Band gap, volume per atom and formation energy of crystals that contain zirconium

Each row is one of 10 crystals that contain zirconium. The columns give band gap, volume per atom and formation energy. Every value was calculated with PBEsol, using VASP. Band gaps calculated with PBEsol are usually smaller than measured ones.

| crystal | structure | band gap (eV) | volume per atom (Å³) | formation energy (eV/atom) |
|---|---|---|---|---|
| Zr2InCoAu | Cmmm | 0.000 | 18.2 | −0.550 |
| Zr2TaNbN4 | P-6m2 | 0.000 | 11.1 | −1.610 |
| Zr2ZnCu3 | P-3m1 | 0.000 | 15.4 | −0.159 |
| ZrTi2MoSi4 | Pmmm | 0.000 | 15.0 | −0.479 |
| Ba2ZrPdO6 | Fm-3m | 1.156 | 13.5 | −2.517 |
| Zr2HfSiO8 | Pmmm | 1.650 | 11.5 | −3.187 |
| ZrHfN2O | I4mm | 1.669 | 17.3 | −2.285 |
| MgZr2PbO6 | R3m | 2.704 | 14.4 | −2.716 |
| ZrHf3O8 | I-42m | 4.362 | 10.9 | −3.617 |
| ZrHfSiO6 | P222_1 | 4.721 | 20.7 | −3.130 |

Sorting by band gap roughly reverses the order by formation energy. The crystals with a larger band gap mostly show a lower formation energy. Not every pair fits. For MgZr2PbO6, the band gap is 2.704 eV, larger than the 1.650 eV of Zr2HfSiO8. Its formation energy of −2.716 eV/atom is higher than the −3.187 eV/atom of Zr2HfSiO8.